# Crystals that contain manganese compared by net spin moments per atom

PBE calculations in FLEUR MaX-R8.1 gave the net spin moments per atom listed here for 19 crystals that contain manganese. The crystal structures were relaxed beforehand with PBEsol. The mean atomic mass follows directly from the formula.

| crystal | structure | net moment per atom (μB) | mean atomic mass (u) |
|---|---|---|---|
| MnFe2Co3Ni6 | Pmm2 | 1.366 | 58 |
| MnFeNi9Pt | P3m1 | 0.991 | 70 |
| MnZnO3 | I4/mcm | 0.000 | 34 |
| MnZnTe2 | P4/mmm | 0.000 | 94 |
| Ti4MnFeO8 | F-43m | 0.421 | 31 |
| Mn2NiSe2S | P3m1 | 1.292 | 60 |
| MnAlCuSn | P4mm | 0.000 | 66 |
| MnFe2Ni12Pt | R-3m | 1.008 | 67 |
| Mn2PdSe2S | P3m1 | 1.328 | 68 |
| TiMnO3 | Imma | 1.000 | 30 |
| Mn2Ni4PdPt | Pmmm | 1.154 | 81 |
| MnAl4Co2Ni | Cmmm | 0.090 | 42 |
| Ba2TiMnO6 | Fm-3m | 0.300 | 47 |
| Mn2S3 | R-3c | 0.800 | 41 |
| MnAs | P6_3/mmc | 1.628 | 65 |
| HfVMn2 | Heusler | 0.118 | 85 |
| MnGa2Co | I4/mmm | 0.000 | 63 |
| Mn3Fe3Sn2 | P-6m2 | 1.388 | 71 |
| MnGe | P2_13 | 0.913 | 64 |

Similar in mean atomic mass, at 63 u and 64 u, MnGa2Co and MnGe differ clearly in net spin moment per atom, at 0.000 μB and 0.913 μB. These data show no clear trend of net spin moment per atom with mean atomic mass.